A look at elastic constant C12 and elastic constant C11 in crystals with the cubic Laves structure

None of the values below were measured. The elastic constant C12 and elastic constant C11 of these 17 crystals with the cubic Laves structure were calculated with PET-OMAD-S in UPET 0.3.1.

| crystal | C12 (GPa) | C11 (GPa) |
|---|---|---|
| RbSb2 | 25 | 56.89 |
| ScAl2 | 36 | 167.94 |
| KBi2 | 24 | 43.19 |
| V2Mo | 163 | 311.42 |
| LaMg2 | 24 | 54.40 |
| SrIr2 | 123 | 222.70 |
| LuRh2 | 138 | 234.15 |
| ScNi2 | 110 | 216.20 |
| YNi2 | 94 | 177.08 |
| YAl2 | 34 | 155.99 |
| NaBi2 | 31 | 39.50 |
| ZrW2 | 167 | 292.11 |
| HfW2 | 167 | 309.23 |
| MgAl2 | 56 | 79.08 |
| LaAl2 | 31 | 122.19 |
| SrAl2 | 25 | 97.78 |
| NaSb2 | 34 | 47.54 |

Consider ScAl2 36 GPa, YAl2 34 GPa, LaAl2 31 GPa. Each step replaces one element by the one below it in the periodic table, and each step lowers the elastic constant C12. As a rule, elastic constant C11 and elastic constant C12 rise together in this table. SrAl2 and NaSb2 go against this tendency. SrAl2 has the higher elastic constant C11 (97.78 GPa against 47.54 GPa), yet its elastic constant C12 is lower than that of NaSb2: 25 GPa compared with 34 GPa. The comparison of LaMg2 with NaBi2 runs against the trend as well. Although LaMg2 has the higher elastic constant C11 (54.40 GPa versus 39.50 GPa), the elastic constant C12 of LaMg2, at 24 GPa, is lower than the 31 GPa found for NaBi2. The 5 crystals that contain aluminium have a mean elastic constant C12 of 36 GPa, the others one of 92 GPa.